Each of the 11 crystals that contain scandium in this table has its mean nearest-neighbour distance, maximum zone-centre phonon frequency without LO shift, density and electronic permittivity from a PBE+D3(BJ) calculation run in VASP 6.6.1.

| crystal | mean nearest-neighbour distance (Å) | max. phonon at Γ, no LO shift (cm⁻¹) | density (g/cm³) | electronic relative permittivity |
|---|---|---|---|---|
| ScSbTeSe2 (R3m) | 2.791 | 257.48 | 5.73 | 16.869 |
| ScAgBr4 (P2/m) | 2.681 | 261.11 | 4.64 | 4.570 |
| LiScBr4 (Cmmm) | 2.630 | 302.58 | 3.87 | 4.154 |
| ScAgCl4 (P2/m) | 2.524 | 314.08 | 3.31 | 3.758 |
| LuScI2O2 (P4mm) | 2.509 | 547.10 | 6.57 | 5.485 |
| YScO3 (P3m1) | 2.163 | 552.11 | 4.91 | 4.774 |
| LuScBr2O2 (P4mm) | 2.431 | 581.72 | 6.14 | 4.562 |
| LuScCl2O2 (P4mm) | 2.383 | 590.17 | 5.59 | 4.369 |
| ScGaO3 (P3m1) | 1.926 | 709.39 | 4.56 | 4.476 |
| ScAlO3 (R3m) | 1.977 | 742.72 | 3.57 | 4.178 |
| ScAlO3 (P3m1) | 1.881 | 789.99 | 3.57 | 3.922 |

In most rows, electronic permittivity and density move together: a higher electronic permittivity usually comes with a higher density. The rule does not hold for every pair. ScAgBr4 has a higher electronic permittivity than LuScCl2O2 (4.570 against 4.369), yet a lower density (4.64 g/cm³ against 5.59 g/cm³). With electronic permittivities of 4.562 and 4.476, LuScBr2O2 and ScGaO3 are almost level in electronic permittivity, but not in density, where they reach 6.14 g/cm³ and 4.56 g/cm³.